## Computed volume per atom and formation energy for crystals of two elements

Below are 10 crystals of two elements. The volume per atom and formation energy in the table come from PBEsol+SOC calculations run in VASP. The mean atomic mass is not a calculated result. It follows directly from the chemical formula.

\begin{tabular}{lrrrr}
\hline
crystal & structure & volume per atom (Å³) & mean atomic mass (u) & formation energy (eV/atom) \\
\hline
Ge3Pb & P-4m2 & 27.391 & 106.3 & 0.20 \\
Ca2C & antifluorite & 19.945 & 30.7 & 0.29 \\
Ag3Pt & Cu3Au type & 16.077 & 129.7 & 0.03 \\
Ag3Pd & Cu3Au type & 16.012 & 107.5 & -0.05 \\
TaMo3 & Fm-3m & 15.798 & 117.2 & -0.12 \\
TiRu & CsCl type & 14.106 & 74.5 & -0.75 \\
VMo & CsCl type & 14.011 & 73.4 & -0.12 \\
BeAu & R-3m & 13.113 & 103.0 & 0.02 \\
BeAu & P2\_13 & 12.562 & 103.0 & -0.23 \\
ZrN & rock salt & 11.811 & 52.6 & -1.97 \\
\hline
\end{tabular}

There is a tendency for the formation energy to be higher where the volume per atom is larger. Compare TaMo3 with BeAu (R-3m): at 15.798 Å³ against 13.113 Å³, the volume per atom of TaMo3 is larger, while its formation energy of −0.12 eV/atom is lower than the 0.02 eV/atom of BeAu (R-3m).